Below are 10 crystals of four elements. We calculated their band gap and effective hole mass with PBE, using CP2K 2026.2. The structures used here come from an earlier relaxation with PBEsol, which is another method. The mean atomic mass does not come from the calculations. You can get it from the formula alone.

```json
[
  {"crystal": "Y2TaNbO8", "structure": "C2", "band gap (eV)": 3.633, "hole mass (mₑ)": 1.87, "mean atomic mass (u)": 48.3},
  {"crystal": "Ba3Ti2SnO9", "structure": "Cmmm", "band gap (eV)": 2.270, "hole mass (mₑ)": 1.13, "mean atomic mass (u)": 51.4},
  {"crystal": "ZrHfPb2O6", "structure": "I4mm", "band gap (eV)": 2.182, "hole mass (mₑ)": 0.55, "mean atomic mass (u)": 78.0},
  {"crystal": "LiTa2AgO6", "structure": "R-3", "band gap (eV)": 2.071, "hole mass (mₑ)": 1.64, "mean atomic mass (u)": 57.3},
  {"crystal": "Sr4ZrTi3O12", "structure": "Pmmm", "band gap (eV)": 2.031, "hole mass (mₑ)": 1.27, "mean atomic mass (u)": 38.9},
  {"crystal": "Hf2Si3PbN8", "structure": "C2", "band gap (eV)": 1.570, "hole mass (mₑ)": 1.87, "mean atomic mass (u)": 54.3},
  {"crystal": "Ti2SnPbO6", "structure": "Fm-3m", "band gap (eV)": 1.196, "hole mass (mₑ)": 0.38, "mean atomic mass (u)": 51.8},
  {"crystal": "BaHg2Si2Se7", "structure": "Pc", "band gap (eV)": 1.068, "hole mass (mₑ)": 0.77, "mean atomic mass (u)": 95.6},
  {"crystal": "Li4YNbN4", "structure": "P2/m", "band gap (eV)": 1.050, "hole mass (mₑ)": 0.50, "mean atomic mass (u)": 26.6},
  {"crystal": "Al2InAsP2", "structure": "P3m1", "band gap (eV)": 0.817, "hole mass (mₑ)": 0.23, "mean atomic mass (u)": 50.9}
]
```

Crystals with a larger effective hole mass tend to have a larger band gap as well. The trend is not strict. For Hf2Si3PbN8 the effective hole mass is 1.87 mₑ, for Ba3Ti2SnO9 it is 1.13 mₑ. So Hf2Si3PbN8 has the larger effective hole mass. But the band gap of Hf2Si3PbN8 (1.570 eV) is smaller than that of Ba3Ti2SnO9 (2.270 eV). The mean band gap is 2.231 eV for the 6 crystals that contain oxygen. It is 1.126 eV for the remaining crystals. The band gap spans from 0.817 eV for Al2InAsP2 to 3.633 eV for Y2TaNbO8. Some of these crystals are known only on paper. These calculations do not tell us which ones can be made.